### Calculated band gaps of crystals of space group Immm

The table below lists the band gaps of 9 crystals of space group Immm, as calculated with PBEsol in the unnamed code. The mean atomic mass in the table is not a result of the calculations but follows directly from the chemical formula.

| crystal | band gap (eV) | mean atomic mass (u) |
|---|---|---|
| NaF | 6.2 | 21.0 |
| LiC | 3.2 | 9.5 |
| CaC2 | 2.2 | 21.4 |
| Rb2PtTe2 | 0.9 | 124.2 |
| Sr2TaNO3 | 0.6 | 59.7 |
| Pb | 0.0 | 207.2 |
| K | 0.0 | 39.1 |
| VPt2 | 0.0 | 147.0 |
| Cs | 0.0 | 132.9 |

With almost equal mean atomic mass, namely 21.0 u for NaF and 21.4 u for CaC2, the two crystals nevertheless show a clear difference in band gap: 6.2 eV and 2.2 eV. Taken as a whole, the data suggest that a higher mean atomic mass is usually accompanied by a smaller band gap. The tendency does not hold for Rb2PtTe2 and K. With a mean atomic mass of 124.2 u, Rb2PtTe2 exceeds K (39.1 u) in this respect, but its band gap of 0.9 eV is larger than that of K, which is 0.0 eV.